# Crystals of space group P3m1: effective electron mass and band gap

I ran r2SCAN calculations in VASP 6.6.1 for 6 crystals of space group P3m1, and the table collects the resulting effective electron mass and band gap. All structures were first relaxed with PBE+D3(BJ), and the calculations start from those.

```
crystal      electron mass (mₑ)  band gap (eV)
TiSn4SeS9                 0.835          0.401
Zr2Hf2Se5S3               0.463          0.448
ZrSnSe4                   0.466          0.597
TiSnS4                    0.809          0.618
GaIn3TeSe3                0.106          0.747
Ga4TeSe2S                 0.145          0.976
```

I see a general tendency for the band gap to be smaller when the effective electron mass is larger. It is a tendency, not a law. TiSnS4 and Zr2Hf2Se5S3 break the pattern. With 0.809 mₑ, TiSnS4 has the larger effective electron mass (against 0.463 mₑ for Zr2Hf2Se5S3), while its band gap of 0.618 eV is larger than the 0.448 eV of Zr2Hf2Se5S3.